## Effective electron mass and minimum direct gap for a set of crystals of space group Pm

For 16 crystals of space group Pm, the effective electron mass and minimum direct gap were calculated with LDA using GPAW. The results are given in the table. Structural relaxation was carried out beforehand with rev-vdW-DF2. Mean atomic masses were computed from the formula of each crystal and are not results of the calculations. Whether each of these crystals can be made is not determined by these calculations, and some are known only on paper.

```
crystal,electron mass (mₑ),minimum direct gap (eV),mean atomic mass (u)
Pb4Te2SeS,0.14,0.35,149.38
Pb8Te2Se3S3,0.37,0.35,140.37
Sn2Pb2Te3Se,0.18,0.47,139.20
Ge2Bi3SbTe8,0.12,0.39,136.77
SnPbI2Br2,0.39,1.68,123.25
Sn8Te2Se3S3,0.19,0.44,96.12
Ge3SnTe2Se2,0.18,0.53,93.72
Sn4TeSeS2,0.25,0.73,93.19
Ge7SnTe3Se5,0.26,0.57,87.80
Ge8Te3Se4S,0.24,0.48,81.99
Ge5Sn3Se5S3,0.32,0.69,75.64
Ge3SnSe2S2,0.34,0.93,69.83
Ge3SnAsS2Cl,0.36,0.59,63.89
Au2C2SN2O,0.81,1.75,61.75
Ge3SnO4,0.61,1.56,50.07
WSiSb2O8,2.37,1.98,48.62
```

Crystals with a larger effective electron mass tend to have a larger minimum direct gap, although not without exception. Although the effective electron mass of Pb8Te2Se3S3 (0.37 mₑ) is larger than that of Ge3SnTe2Se2 (0.18 mₑ), the minimum direct gap of Pb8Te2Se3S3 (0.35 eV) is smaller than that of Ge3SnTe2Se2 (0.53 eV). The 3 crystals that contain oxygen have a mean effective electron mass of 1.26 mₑ, compared with 0.26 mₑ for the others.